### Computed density and minimum optical phonon frequency across crystals of space group Cmm2

Calculations with MACE-MPA-0 in MACE 0.3.16 give the density and minimum optical phonon frequency of 11 crystals of space group Cmm2, collected in the table below.

```
crystal      density (g/cm³)  min. optical phonon at Γ (cm⁻¹)
Pd5Pt3                 15.00                               82
Al7CoCu4Ir4             9.79                               46
ZrHf2Pb3O9              9.09                              −60
FeCo7                   8.81                              110
WGe2PbO8                7.86                               65
MnFe7B4                 7.56                               59
Hf2NbVO8                7.08                               70
ZrWGe2O8                6.76                               88
WMoO6                   5.34                               26
ZrSi2GeO8               4.99                               93
Al7CoCu4                4.89                              −69
```

Pd5Pt3 tops the list for density with 15.00 g/cm³, while Al7CoCu4 comes last with 4.89 g/cm³. Whatever connection there may be between minimum optical phonon frequency and density, it does not show up in these numbers. Where a frequency in this table carries a minus sign, it stands for an imaginary frequency. That is the signal that this arrangement of atoms is not a stable one.